## Change in volume per atom and distance to the site's neighbours computed for point defects in crystals that contain selenium

What follows are calculated change in volume per atom and distance to the site's neighbours for 17 point defects in crystals that contain selenium. I did the calculations in GPAW 26.7.0 at the r2SCAN level.

| crystal | crystal structure | defect | change in volume (%) | mean distance to neighbours (Å) |
|---|---|---|---|---|
| In2TeSe | R-3m | 25% P | -2.8 | 2.83 |
| Cd2SeS | P3m1 | 16.7% Ag | -1.6 | 2.60 |
| CdPbTeSe | R3m | 25% Cl | -1.2 | 3.10 |
| Pb2SeS | P4/nmm | 25% P | -1.2 | 2.99 |
| Zn3Se2S | P3m1 | P-doped, cell of 24 atoms | 0.1 | 2.32 |
| Be4Te3Se | P-43m | Bi-doped, cell of 32 atoms | 0.3 | 2.48 |
| Sn4Se3S5 | R3m | 25% Sb | 0.3 | 2.70 |
| SnPb3Se4 | Pm-3m | 25% Cl | 0.9 | 3.08 |
| Ga2CuAsSe2 | I-4m2 | Sn-doped, cell of 54 atoms | 1.1 | 2.52 |
| Cd3SeS2 | I4/mmm | 25% As | 1.5 | 2.78 |
| Nb4GaSe8 | F-43m | 12.5% Te | 2.1 | 2.72 |
| Zn2TeSe | P3m1 | 25% Al | 3.6 | 2.58 |
| Ag2Se | P2_12_12_1 | Pb-doped, cell of 24 atoms | 4.0 | 3.22 |
| HgCdSe2 | Pmn2_1 | 25% Bi | 4.0 | 2.92 |
| InCuSe2 | I-42d | 25% W | 5.5 | 2.39 |
| Na2Ag2TeSe | P4mm | Br-doped, cell of 24 atoms | 5.8 | 3.34 |
| Cu3PSe4 | Pmn2_1 | 16.7% Hg | 5.9 | 2.72 |

I get the largest change in volume per atom for Cu3PSe4 with 16.7% Hg (5.9 %) and the smallest change in volume per atom for In2TeSe with 25% P (-2.8 %). I looked for a trend between distance to the site's neighbours and change in volume per atom, but the values look scattered. Among the 3 crystals that contain copper, the mean change in volume per atom is 4.2 %, compared with 1.1 % for the remaining ones.